For 13 crystals of space group I-42d, the band gap, density and formation energy were calculated with PBEsol using VASP 6.6.1. The results are collected in the following table.

| crystal | band gap (eV) | density (g/cm³) | formation energy (eV/atom) |
|---|---|---|---|
| KInS2 | 1.9 | 3.20 | −0.92 |
| NaInS2 | 2.0 | 3.21 | −0.86 |
| CaSiN2 | 4.0 | 3.35 | −1.39 |
| LiInS2 | 2.2 | 3.45 | −0.95 |
| SnO2 | 2.3 | 3.80 | −1.35 |
| MgGeSb2 | 0.3 | 4.53 | −0.03 |
| Ga2GeS | 0.7 | 4.63 | −0.30 |
| ZnBeO2 | 2.7 | 4.91 | −2.13 |
| TiZnN2 | 1.6 | 4.96 | −0.96 |
| ZnSnSb2 | 0.0 | 5.71 | −0.02 |
| Zr2HfN4 | 1.4 | 6.43 | −1.50 |
| GaAuS2 | 0.0 | 6.63 | −0.37 |
| SnPbAs2 | 0.0 | 6.99 | 0.12 |

On the whole, the band gap is smaller where the formation energy is higher, though the tendency is not strict. Comparing LiInS2 with Zr2HfN4 gives a counterexample. The formation energy is higher for LiInS2 (−0.95 eV/atom against −1.50 eV/atom), while the band gap is larger (2.2 eV against 1.4 eV). Likewise, NaInS2 does not follow the tendency when set beside TiZnN2. Its formation energy is higher (−0.86 eV/atom against −0.96 eV/atom for TiZnN2), and yet its band gap (2.0 eV) is larger than that of TiZnN2 (1.6 eV). For LiInS2 −0.95 eV/atom, NaInS2 −0.86 eV/atom, KInS2 −0.92 eV/atom, which differ only by one element taken down its group, no uniform direction of change in the formation energy is found. Averaged over the 3 crystals that contain nitrogen, the formation energy is −1.28 eV/atom. For the others the average is −0.68 eV/atom.